## The mean nearest-neighbour distance and band gap of crystals that contain gallium

Calculations with VASP 6.6.1 at the revTPSS level furnish the mean nearest-neighbour distance and band gap of the 10 crystals that contain gallium collected in the following table.

| crystal | structure | mean nearest-neighbour distance (Å) | band gap (eV) |
|---|---|---|---|
| GaN | NiAs type | 2.1327 | 1.40 |
| GaRu3 | Cu3Au type | 2.6838 | 0.00 |
| GaB3As4 | Pmm2 | 2.1270 | 0.34 |
| AlGa2Sb2As | P3m1 | 2.5570 | 0.00 |
| Li2Mg4GaAg | P4/mmm | 2.8554 | 0.00 |
| GaN | rock salt | 2.1181 | 0.68 |
| Ca3Ga | Fm-3m | 3.3918 | 0.00 |
| GaN | zinc blende | 1.9553 | 1.53 |
| LuAlGa2O6 | R3 | 1.9392 | 3.37 |
| Li4Mg8GaAg3 | Pm-3m | 2.8563 | 0.00 |

A similar mean nearest-neighbour distance does not guarantee a similar band gap: GaN (zinc blende) (1.9553 Å) and LuAlGa2O6 (1.9392 Å) have band gaps of 1.53 eV and 3.37 eV respectively. The mean nearest-neighbour distance and the band gap broadly move in opposite directions: where the one is larger, the other is usually smaller. The tendency does not hold for GaN (NiAs type) and GaB3As4. Although the mean nearest-neighbour distance of GaN (NiAs type) is larger (2.1327 Å as against 2.1270 Å), its band gap of 1.40 eV is larger than the 0.34 eV of GaB3As4.